## Calculation results for crystals that contain carbon, transverse speed of sound and longitudinal speed of sound

UPET was used with PET-MAD-S 1.6 to calculate the transverse speed of sound and longitudinal speed of sound of 11 crystals that contain carbon. The table gives the results.

| crystal | structure | transverse speed of sound (km/s) | longitudinal speed of sound (km/s) |
|---|---|---|---|
| HfTiCN | P3m1 | 3.837 | 6.648 |
| TiSi4C5 | R3m | 6.357 | 10.609 |
| Ti2W3CN4 | P3m1 | 3.918 | 6.605 |
| Hf3Nb5C7N | Amm2 | 4.200 | 7.087 |
| RuWC | R3m | 2.969 | 5.881 |
| ZrTi2MoC4 | P2/m | 5.040 | 8.603 |
| Hf2Nb2CN3 | R-3m | 3.495 | 6.196 |
| VMoC | I-4m2 | 3.636 | 6.768 |
| Nb2V2CN3 | Cmmm | 4.100 | 7.868 |
| Zr3CN | R-3 | 3.961 | 6.777 |
| Ti4C3N | Pm-3m | 6.041 | 9.990 |

Crystals with a higher transverse speed of sound mostly have a higher longitudinal speed of sound as well. Ti2W3CN4 and VMoC break the tendency. With 3.918 km/s, the transverse speed of sound of Ti2W3CN4 is higher than the 3.636 km/s of VMoC. Its longitudinal speed of sound, 6.605 km/s, is lower than the 6.768 km/s of VMoC. In longitudinal speed of sound, TiSi4C5 leads the table with 10.609 km/s. RuWC comes last with 5.881 km/s.

Whether all of these crystals can be made is not shown by such calculations. Some have never been more than hypothetical.